**Distance to the site's neighbours and change in volume per atom of point defects in crystals that contain selenium**

Listed below are distance to the site's neighbours and change in volume per atom of 13 point defects in crystals that contain selenium. Every value was calculated with PBEsol using VASP 6.6.1.

```
crystal,crystal structure,defect,mean distance to neighbours (Å),change in volume (%)
Cu2SeBr,R3m,"S-doped, cell of 28 atoms",2.19,-1.903
Zn5Se2S3,R3m,16.7% P,2.35,0.140
PtTeSe,P3m1,"P-doped, cell of 27 atoms",2.40,-1.458
Cd3TeSeS,P3m1,"Zn-doped, cell of 36 atoms",2.48,-1.227
InAgSe2,I-42d,"Ge-doped, cell of 32 atoms",2.53,-0.610
ZnHgSe2,R3m,"In-doped, −1% biaxial strain in the (0001) plane, cell of 28 atoms",2.61,0.727
LiAsSe2,C2/m,"Sn-doped, cell of 32 atoms",2.71,1.346
Ge2SnTe2Se,P3m1,25% B,2.77,-5.946
Ti3Se4,P6_3/m,"I-doped, cell of 28 atoms",2.78,1.129
Mg2SeS,R-3m,"Br-doped, cell of 32 atoms",2.81,2.407
CdHg2Se3,P3m1,"Bi-doped, cell of 24 atoms",2.84,3.108
Cr2CdSe4,spinel,"Pb-doped, cell of 28 atoms",2.85,3.297
In2SeS2,Cc,12.5% Br,2.96,3.744
```

In2SeS2 with 12.5% Br shows the largest distance to the site's neighbours here (2.96 Å), S-doped Cu2SeBr the smallest (2.19 Å). On the whole, the crystals with a larger change in volume per atom are also those with a larger distance to the site's neighbours, with some exceptions. Zn5Se2S3 with 16.7% P runs against this: its change in volume per atom is larger than that of Ge2SnTe2Se with 25% B (0.140 % against -5.946 %), yet its distance to the site's neighbours, 2.35 Å, is smaller than the 2.77 Å of Ge2SnTe2Se with 25% B.